The table below lists the calculated linear thermal expansion coefficient at 300 K, elastic constant C44, volume per atom and entropy at 298 K of 7 crystals that contain osmium, obtained with PBEsol in VASP.

```
crystal   structure  linear thermal expansion at 300 K (×10⁻⁶/K)  C44 (GPa)  volume per atom (Å³)  entropy at 298 K (J/(K·mol of atoms))
LiOsO3          R3c                                         9.19     116.88                   9.7                                  17.59
ZrOs2      P6_3/mmc                                         6.28      81.14                  16.5                                  37.72
LuOs2Si2     I4/mmm                                         6.22      81.18                  16.1                                  30.27
OsTe2          Pa-3                                         6.19      82.48                  21.8                                  33.45
Nb3Os         Pm-3n                                         5.36      70.52                  16.6                                  32.11
OsB2       P6_3/mmc                                         4.13     224.56                   9.0                                  14.71
OsO2         rutile                                         2.36     103.17                  10.6                                  17.39
```

- Next, set entropy at 298 K against volume per atom. On the whole, the crystals with a higher entropy at 298 K are those with a larger volume per atom.
- LiOsO3 runs against this trend. Its entropy at 298 K is higher than that of OsO2 (17.59 J/(K·mol of atoms) against 17.39 J/(K·mol of atoms)), yet its volume per atom is smaller (9.7 Å³ against 10.6 Å³).
- The volume per atom ranges from 9.0 Å³ for OsB2 up to 21.8 Å³ for OsTe2.